Calculations with RPBE in SIESTA 5.4.2 gave the density of states near the Fermi level and formation energy of 10 crystals with the rock-salt structure shown in the table.

| crystal | DOS within 0.2 eV of the Fermi level (states/eV per atom) | formation energy (eV/atom) |
|---|---|---|
| VN | 0.883 | -1.0007 |
| GaAs | 0.602 | -0.0309 |
| VC | 0.586 | -0.5013 |
| InS | 0.533 | -0.4084 |
| ZrN | 0.341 | -1.7802 |
| TiGe | 0.328 | -0.4097 |
| HfN | 0.314 | -1.7354 |
| TiSi | 0.303 | -0.4150 |
| TiC | 0.150 | -0.9001 |
| HfC | 0.138 | -0.9999 |

Density of states near the Fermi level and formation energy show no clear relation in this table. The series TiC 0.150 states/eV per atom, TiSi 0.303 states/eV per atom, TiGe 0.328 states/eV per atom differs in a single element, taken from successive rows of one group. Density of states near the Fermi level increases throughout. The largest value of density of states near the Fermi level belongs to VN (0.883 states/eV per atom), the smallest to HfC (0.138 states/eV per atom).